I ran PBEsol+D3 calculations in GPAW on 10 films that contain aluminium to get their minimum direct gap and ionisation energy. The table gives the results. I used structures relaxed with r2SCAN as input for these calculations.

\begin{tabular}{lrrrr}
\hline
crystal & crystal structure & film & minimum direct gap (eV) & ionisation energy (eV) \\
\hline
Al2GaN3(11-20) & P-3m1 & 7.3 Å & 0.3 & 4.6 \\
InAlSb2(11-20) & R3m & 6.7 Å & 0.4 & 4.7 \\
AlGa4As4P(100) & Imm2 & 8.0 Å & 1.1 & 5.1 \\
AlSb(110) & zinc blende & 13.2 Å & 1.2 & 4.9 \\
AlGa4Sb5(100) & Imm2 & 4.3 Å & 1.3 & 4.9 \\
Al2GaAs3(11-20) & P3m1 & 8.0 Å & 1.4 & 5.2 \\
MgAl2C2(10-11) & P-3m1 & 10.5 Å & 1.8 & 3.6 \\
AlP(10-10) & wurtzite & 10.0 Å & 1.9 & 5.7 \\
GaAlN2(010) & Cm & 7.9 Å & 2.2 & 5.7 \\
AlN(10-10) & wurtzite & 16.2 Å & 2.9 & 5.7 \\
\hline
\end{tabular}

I see the ionisation energy and the minimum direct gap rising together in most cases: a crystal with a higher ionisation energy usually has a larger minimum direct gap. An exception I find is AlGa4As4P(100), whose ionisation energy (5.1 eV) is higher than that of MgAl2C2(10-11) (3.6 eV) while its minimum direct gap (1.1 eV) is smaller than that of MgAl2C2(10-11) (1.8 eV).